## Worked example: mean nearest-neighbour distance and work function of films that contain technetium

For this exercise we calculated the mean nearest-neighbour distance and work function of 7 films that contain technetium with PBE, using VASP, and collected the results in the table.

```
crystal,crystal structure,film,mean nearest-neighbour distance (Å),work function (eV)
TcW(0001),–,"9 Å, W at the surface",2.70,5.2
ReTc(0001),–,"9 Å, Re at the surface",2.62,5.0
TiTaNb2Tc4(110),–,"9 Å, Ti at the surface",2.65,4.4
ZrTaNb2Tc4(110),–,"9 Å, Zr at the surface",2.68,4.3
TaNbTc2(110),Heusler,6.8 Å,2.69,4.6
HfTaNb2Tc4(110),–,"9 Å, Hf at the surface",2.68,4.4
FeTc(0001),–,"9 Å, Fe at the surface",2.64,4.5
```

Of the crystals in the table, TcW(0001) has the largest mean nearest-neighbour distance, 2.70 Å, and ReTc(0001) has the smallest, 2.62 Å. Sorting the crystals by mean nearest-neighbour distance does not bring any order into the work function.